Density, formation energy and mean nearest-neighbour distance for a set of crystals that contain arsenic

The table below lists the density, formation energy and mean nearest-neighbour distance of 16 crystals that contain arsenic. I calculated all values with PBE in CP2K 2026.2.

<table>
<tr><th>crystal</th><th>density (g/cm³)</th><th>formation energy (eV/atom)</th><th>mean nearest-neighbour distance (Å)</th></tr>
<tr><td>Ga2InSbAs2 (Imm2)</td><td>5.21</td><td>-0.234</td><td>2.5624</td></tr>
<tr><td>Zn2Ge2As3P (C2)</td><td>4.80</td><td>-0.189</td><td>2.4259</td></tr>
<tr><td>In4SbAs3 (Cm)</td><td>5.29</td><td>-0.209</td><td>2.7063</td></tr>
<tr><td>Al6Ga2As7P (Cm)</td><td>3.81</td><td>-0.479</td><td>2.4599</td></tr>
<tr><td>Ge3As4 (P6_3/m)</td><td>4.40</td><td>0.195</td><td>2.5173</td></tr>
<tr><td>TaNbMo2As4 (P-1)</td><td>9.18</td><td>-0.371</td><td>2.5586</td></tr>
<tr><td>AlGa2SbAs2 (I-4m2)</td><td>4.68</td><td>-0.312</td><td>2.5402</td></tr>
<tr><td>RbCd2AsSe (I-4m2)</td><td>4.35</td><td>-0.463</td><td>2.7989</td></tr>
<tr><td>SrZn2As2 (P4/nmm)</td><td>5.56</td><td>-0.474</td><td>2.7395</td></tr>
<tr><td>Ga5InAs4N2 (Pm)</td><td>5.42</td><td>-0.113</td><td>2.2341</td></tr>
<tr><td>In4Sb2AsP (P222_1)</td><td>5.18</td><td>-0.157</td><td>2.7131</td></tr>
<tr><td>NbAsO4 (P-4m2)</td><td>5.63</td><td>-1.679</td><td>2.0307</td></tr>
<tr><td>AlGaSbAs (P3m1)</td><td>4.49</td><td>-0.230</td><td>2.5516</td></tr>
<tr><td>Ta2W2Mo2As5P (Cm)</td><td>11.08</td><td>-0.248</td><td>2.5494</td></tr>
<tr><td>Cd2AsCl (R-3m)</td><td>5.59</td><td>-0.392</td><td>2.8519</td></tr>
<tr><td>Ga4In2As3P3 (P1)</td><td>4.72</td><td>-0.332</td><td>2.4550</td></tr>
</table>

No crystal in the table has a density above that of Ta2W2Mo2As5P (11.08 g/cm³) or below that of Al6Ga2As7P (3.81 g/cm³). Sorting the table by formation energy does not bring the density values into any recognizable order.